**Elastic constant C11, longitudinal speed of sound and volume per atom of crystals of space group P3m1 that contain selenium: calculated values**

The following table presents the elastic constant C11, longitudinal speed of sound and volume per atom of 12 crystals of space group P3m1 that contain selenium, as calculated with PET-OMat-S using UPET. Whether each of these crystals can be made is not settled by calculations of this type, and some have so far been described only on paper.

| crystal | C11 (GPa) | longitudinal speed of sound (km/s) | volume per atom (Å³) |
|---|---|---|---|
| Mg5Zn3SeS7 | 88 | 5.49 | 22.444 |
| Zn5CdSe2S4 | 98 | 4.65 | 22.261 |
| MgCd2Te2Se | 59 | 3.37 | 33.402 |
| Hg2SeS | 64 | 2.96 | 28.917 |
| MgZn5Te3Se3 | 75 | 3.82 | 27.218 |
| ZnCd3SeS3 | 78 | 4.09 | 25.537 |
| Hg4Se3S | 64 | 2.90 | 29.869 |
| Zn2SeS | 103 | 4.70 | 21.901 |
| Zn4TeSe2S | 89 | 4.19 | 24.204 |
| Mg2Hg2SeS3 | 74 | 3.79 | 25.901 |
| Mg4TeSeS2 | 67 | 4.76 | 26.589 |
| Cd6Te3Se2S | 62 | 3.31 | 32.377 |

A higher elastic constant C11 is, for the most part, accompanied by a smaller volume per atom. MgZn5Te3Se3 and Mg2Hg2SeS3 do not follow the tendency. The elastic constant C11 is 75 GPa for MgZn5Te3Se3 and 74 GPa for Mg2Hg2SeS3, so higher for MgZn5Te3Se3, while the volume per atom of MgZn5Te3Se3 (27.218 Å³) is larger than that of Mg2Hg2SeS3 (25.901 Å³). On average, the volume per atom is 23.927 Å³ for the 6 crystals that contain zinc and 29.509 Å³ for the others.